# Debye temperature and density of crystals of two elements

Each row is one of 6 crystals of two elements. The columns give the Debye temperature and density. These are calculated values, obtained with PBE in VASP 6.6.1. Measured volumes are usually a little smaller than those from PBE. As a result, PBE densities are slightly low.

\begin{tabular}{lrr}
\hline
crystal & elastic Debye temperature (K) & density (g/cm³) \\
\hline
ZrO2 (I4\_1/amd) & 401 & 4.67 \\
Ge3As4 (P-43m) & 269 & 5.11 \\
SnSe2 (Fd-3m) & 202 & 5.43 \\
MgCd (WC type) & 201 & 5.12 \\
AgAu (P4/mmm) & 178 & 14.20 \\
SnO2 (R32) & 149 & 3.09 \\
\hline
\end{tabular}

The density does not follow the Debye temperature in any clear way in these data. The density is highest for AgAu and lowest for SnO2. The values are 14.20 g/cm³ and 3.09 g/cm³.